# Crystals of two elements: band gaps

Take 10 crystals of two elements. Their band gaps were worked out with PBEsol0 in VASP, and that is what the table shows. The starting point is a set of structures relaxed with r2SCAN, a different method from the one behind these results. Keep in mind that the mean atomic mass is fixed by the formula and isn't calculated.

| crystal | structure | band gap (eV) | mean atomic mass (u) |
|---|---|---|---|
| SiO2 | C222_1 | 8.23 | 20.03 |
| NaBr | rock salt | 5.99 | 51.45 |
| NaI | rock salt | 5.25 | 74.95 |
| NaCl | rock salt | 7.16 | 29.22 |
| CdO | P4_2/mnm | 1.69 | 64.20 |
| InN | zinc blende | 1.05 | 64.41 |
| NaF | rock salt | 9.32 | 20.99 |
| TaTe4 | P4/mcc | 0.00 | 138.27 |
| GeC | P3m1 | 3.57 | 42.32 |
| AlN | zinc blende | 5.19 | 20.49 |

Of all the crystals here, the band gap is largest for NaF (9.32 eV) and smallest for TaTe4 (0.00 eV). If you sort by band gap, the mean atomic masses tend to drop as you go, so a larger band gap mostly goes with a lower mean atomic mass. An exception is NaBr: its band gap is larger than that of AlN (5.99 eV against 5.19 eV), yet its mean atomic mass is higher (51.45 u against 20.49 u). The series NaF 9.32 eV, NaCl 7.16 eV, NaBr 5.99 eV, NaI 5.25 eV swaps a single element for the next one down its group, and the band gap goes down each time. The band gap of NaI is 5.25 eV and that of AlN is 5.19 eV, about the same. Their mean atomic masses, though, come out quite different: 74.95 u and 20.49 u. The 4 crystals that contain sodium have a mean band gap of 6.93 eV, while the others average 3.29 eV.